# Notes on formation energy, minimum optical phonon frequency and maximum zone-centre phonon frequency without LO shift in crystals that contain titanium

For each of 8 crystals that contain titanium, the formation energy, minimum optical phonon frequency and maximum zone-centre phonon frequency without LO shift were calculated with SevenNet-l3i5, using SevenNet 0.13.0, and are entered in the table.

| crystal | formation energy (eV/atom) | min. optical phonon at Γ (cm⁻¹) | max. phonon at Γ, no LO shift (cm⁻¹) |
|---|---|---|---|
| TiTaNbC3 (I4mm) | −0.7215 | 123 | 720.0 |
| TiCoSi4 (Amm2) | −0.3798 | 101 | 448.9 |
| TiTaW (Imma) | −0.0793 | 90 | 298.8 |
| TiAl (P-3m1) | −0.2156 | 79 | 346.6 |
| Li2TiTa (Pmm2) | 0.3556 | 60 | 442.3 |
| HfTiSn2O6 (Pmm2) | −2.3809 | −80 | 771.8 |
| TiSnO2 (P-6) | −1.7700 | −83 | 596.3 |
| Ti2Pb2N3F3 (Pmmm) | −1.4479 | −187 | 769.0 |

There is a general tendency here for a higher formation energy to go with a lower maximum zone-centre phonon frequency without LO shift. TiTaNbC3 goes against this: its formation energy is higher than that of TiSnO2 (−0.7215 eV/atom against −1.7700 eV/atom), yet its maximum zone-centre phonon frequency without LO shift of 720.0 cm⁻¹ is higher than the 596.3 cm⁻¹ of TiSnO2.

Split by whether they contain tantalum: 3 crystals do, with a mean formation energy of −0.1484 eV/atom, and the rest average −1.2388 eV/atom. Range of formation energy: from −2.3809 eV/atom for HfTiSn2O6 up to 0.3556 eV/atom for Li2TiTa. Negative values in the phonon table stand for imaginary frequencies. These show that the structure is not stable in this form.